The table lists the maximum atomic spin moment and maximum gap near the Fermi level of 6 point defects in crystals that contain nitrogen. All values were calculated with LDA in CP2K 2026.2. Before these calculations, all structures were relaxed with PBEsol.

| crystal | crystal structure | defect | max. spin moment of an atom (μB) | max. gap near the Fermi level (eV) |
|---|---|---|---|---|
| GaInN2 | P-4m2 | Ga vacancy, −0.5% biaxial strain in the (001) plane, cell of 31 atoms | 0.62 | 0.251 |
| Al2In5N7 | C2 | Al vacancy, cell of 27 atoms | 0.73 | 0.315 |
| Ge3N4 | I-43d | B-doped, cell of 28 atoms | 0.11 | 1.962 |
| GaAl3N4 | P-42m | Pb-doped, −3% biaxial strain in the (001) plane, cell of 32 atoms | 0.33 | 2.139 |
| BN | – | Sn-doped, sheet, cell of 32 atoms | 0.53 | 3.551 |
| Si3N4 | I-43d | 8.33% Al | 0.10 | 3.849 |

The largest maximum gap near the Fermi level in the table belongs to Si3N4 with 8.33% Al, with 3.849 eV. The smallest belongs to the Ga vacancy in GaInN2, with 0.251 eV. Where the maximum atomic spin moment is larger, the maximum gap near the Fermi level is mostly smaller. Compare Sn-doped BN with B-doped Ge3N4. Sn-doped BN has the larger maximum atomic spin moment of the two, 0.53 μB against 0.11 μB. Its maximum gap near the Fermi level is still larger, 3.551 eV against 1.962 eV. This pair is an exception.